### Crystals of space group P-3m1: calculated Poisson's ratio, elastic constant C12 and Debye temperature

In the following table you will find 13 crystals of space group P-3m1 together with their Poisson's ratio, elastic constant C12 and Debye temperature. All of these numbers were calculated with MACE-MPA-0 in MACE 0.3.16.

| crystal | Poisson's ratio | C12 (GPa) | elastic Debye temperature (K) |
|---|---|---|---|
| CdPb2Te3 | 0.3326 | 33.39 | 148 |
| K2BaS2 | 0.2835 | 15.98 | 216 |
| Cd3Se2S | 0.3062 | 42.74 | 242 |
| Gd2O3 | 0.3858 | 137.71 | 281 |
| ScInCu2O4 | 0.3663 | 71.13 | 366 |
| Fe3Co2Ni | 0.3206 | 134.23 | 454 |
| Ce2TiO6 | 0.3442 | 143.25 | 467 |
| ScAlCu2O4 | 0.3374 | 74.97 | 480 |
| Sc2O3 | 0.3824 | 149.61 | 488 |
| ReW2O9 | 0.2699 | 103.06 | 552 |
| Al2GaInO6 | 0.2948 | 158.51 | 624 |
| BaSr2Ti3O9 | 0.2454 | 103.75 | 638 |
| VCrMo2N4 | 0.3023 | 256.94 | 749 |

On the whole, the Debye temperature is higher where the elastic constant C12 is higher, though not in every case. The tendency does not hold for Gd2O3 and ScAlCu2O4. The elastic constant C12 of Gd2O3 is 137.71 GPa and that of ScAlCu2O4 is 74.97 GPa, but the Debye temperature of Gd2O3, 281 K, is lower than the 480 K of ScAlCu2O4. Comparing Ce2TiO6 with ReW2O9 gives another exception. With 143.25 GPa against 103.06 GPa, the elastic constant C12 of Ce2TiO6 is higher, whereas its Debye temperature is lower: 467 K against 552 K.